## Results for crystals that contain strontium: mean nearest-neighbour distance and bulk modulus

For 14 crystals that contain strontium, I calculated the mean nearest-neighbour distance and bulk modulus with rigid-ion Morse, using LAMMPS 22 Jul 2025. The values are collected below.

| crystal | mean nearest-neighbour distance (Å) | bulk modulus (GPa) |
|---|---|---|
| BaSrCa2Ti4O12 (I4/mmm) | 2.10 | 170 |
| Sr2ZrSnO6 (P4/mmm) | 2.21 | 167 |
| Sr3Zr2SnO9 (P4/mmm) | 2.23 | 173 |
| Ba2SrTi3O9 (Cmmm) | 2.15 | 164 |
| BaSr2Ti3O9 (Cmmm) | 2.13 | 167 |
| Sr2TiSnO6 (P4/mmm) | 2.14 | 162 |
| SrO (NiAs type) | 2.58 | 73 |
| Sr6SnO8 (Fm-3m) | 2.32 | 72 |
| Sr2SiGeO6 (P4/mmm) | 2.03 | 208 |
| Sr4CaO5 (I4/m) | 2.48 | 82 |
| SrO (zinc blende) | 2.47 | 48 |
| SrCaO2 (R-3m) | 2.45 | 95 |
| BaSrGe2O6 (P4/mmm) | 2.08 | 194 |
| SrCa3O4 (C2/m) | 2.40 | 106 |

As a rule, though not without exceptions, a higher bulk modulus goes together with a smaller mean nearest-neighbour distance in this table. One departure from the trend: Sr3Zr2SnO9 has a higher bulk modulus than Sr2TiSnO6 (173 GPa versus 162 GPa), while its mean nearest-neighbour distance is larger (2.23 Å versus 2.14 Å). Of the crystals listed, 4 contain barium. Their mean bulk modulus is 174 GPa, while the others have a mean of 119 GPa. Of the crystals listed, Sr2SiGeO6 has the highest bulk modulus, at 208 GPa, while SrO (zinc blende) has the lowest, at 48 GPa.